**Minimum direct gaps of crystals that contain oxygen**

For this exercise I calculated the minimum direct gaps of 12 crystals that contain oxygen with RPBE, running GPAW 26.7.0, and collected the results in the table below. The crystal structures come from an earlier relaxation with PBEsol. I did not calculate the mean atomic mass. It comes directly from the chemical formula.

```
crystal     structure  minimum direct gap (eV)  mean atomic mass (u)
SiCO4            Cmmm                      2.2                 17.35
SiO2             Ima2                      5.9                 20.03
AlGa2InO6          R3                      2.9                 37.72
ScInSiSnO7         P1                      3.1                 38.05
Sr2ZrTiO6        I4/m                      2.7                 41.03
AgIO4           I-42m                      1.0                 49.79
NaTaNbAgO6         R3                      2.8                 50.07
TaNbO5             Cm                      2.9                 50.55
BaZr2SnO6      P4/mmm                      3.2                 53.45
Ba2ScTaO6        Pmm2                      1.4                 59.66
Ba2HfTiO6      P4/mmm                      2.1                 59.70
NaLuHf2O6        Pmm2                      3.8                 65.09
```

The minimum direct gap and mean atomic mass columns show no clear relation to each other. The minimum direct gap ranges from 1.0 eV for AgIO4 up to 5.9 eV for SiO2. The 3 crystals that contain silicon have a mean minimum direct gap of 3.7 eV. For the others the mean is 2.5 eV.